The values in the table are the longitudinal speed of sound, Poisson's ratio and lattice parameter a of 6 crystals of space group P4/nmm that contain bismuth, each calculated with PET-OMAD-S in UPET.

| crystal | longitudinal speed of sound (km/s) | Poisson's ratio | a (Å) |
|---|---|---|---|
| CsMgBi | 2.4 | 0.229 | 4.989 |
| KMgBi | 2.8 | 0.241 | 4.865 |
| RbMgBi | 2.6 | 0.243 | 4.940 |
| TaSiBi | 4.2 | 0.253 | 3.710 |
| NaMgBi | 2.9 | 0.261 | 4.697 |
| KCdBi | 2.4 | 0.263 | 4.848 |

Crystals with a higher longitudinal speed of sound mostly had a smaller lattice parameter a. Not every pair followed this tendency. RbMgBi had the higher longitudinal speed of sound (2.6 km/s against 2.4 km/s for KCdBi), yet its lattice parameter a was larger: 4.940 Å against 4.848 Å. Along the series NaMgBi 4.697 Å, KMgBi 4.865 Å, RbMgBi 4.940 Å, CsMgBi 4.989 Å, in which one element moved down a group of the periodic table, the lattice parameter a rose at every step.